# Calculated values of Debye temperature, longitudinal speed of sound and shear modulus for crystals of space group P4/mmm

In the table that follows, 8 crystals of space group P4/mmm are listed together with their Debye temperature, longitudinal speed of sound and shear modulus. These values were not measured but calculated, with PET-OMat-S in UPET. No calculation was needed for the mean atomic mass, which was obtained from the formula of each crystal.

| crystal | elastic Debye temperature (K) | longitudinal speed of sound (km/s) | shear modulus (GPa) | mean atomic mass (u) |
|---|---|---|---|---|
| GaIrRe6 | 256.97 | 4.458 | 67.7 | 172.40 |
| CoIr | 421.87 | 5.022 | 146.7 | 125.58 |
| La2CuPd | 147.39 | 3.145 | 12.2 | 111.95 |
| Ni3PtMo4 | 403.34 | 5.572 | 96.0 | 94.37 |
| Mn4Al5Co | 582.73 | 7.103 | 91.1 | 41.36 |
| TiNbC2 | 781.16 | 8.899 | 173.2 | 41.20 |
| Ca2Mn2N | 342.71 | 4.749 | 27.2 | 40.81 |
| CoNiB2 | 451.63 | 6.943 | 52.2 | 34.81 |

The values of the shear modulus spanned the range between La2CuPd, with 12.2 GPa, and TiNbC2, with 173.2 GPa. In most cases, a crystal with a higher shear modulus than another also had a higher Debye temperature. An exception was found in CoIr and Mn4Al5Co. Although the shear modulus was higher for CoIr (146.7 GPa) than for Mn4Al5Co (91.1 GPa), the Debye temperature of CoIr was lower: 421.87 K against 582.73 K.